### Calculated values: mean nearest-neighbour distance, net spin moment per atom and density of crystals that contain vanadium

In the following table, 8 crystals that contain vanadium are compared by their mean nearest-neighbour distance, net spin moment per atom and density, as calculated with PBEsol in GPAW 26.7.0.

| crystal | mean nearest-neighbour distance (Å) | net moment per atom (μB) | density (g/cm³) |
|---|---|---|---|
| V2FeRu (P4/mmm) | 2.505 | 0.31 | 8.645 |
| V3Te4 (C2/m) | 2.644 | 0.29 | 7.486 |
| ZrHfVSe6 (P3m1) | 2.677 | 0.21 | 6.611 |
| SrVNiAs2 (I-4m2) | 2.570 | 0.20 | 6.061 |
| HfVO4 (Pmc2_1) | 1.869 | 0.17 | 4.672 |
| VSn2 (P6_422) | 2.850 | 0.16 | 8.380 |
| Ti2VFe3 (P-3m1) | 2.481 | 0.10 | 7.169 |
| VTe (Cmcm) | 2.755 | 0.00 | 7.181 |

At 0.31 μB, V2FeRu has the largest net spin moment per atom in the table, and VTe, at 0.00 μB, has the smallest. The density and the net spin moment per atom of these crystals show no evident connection.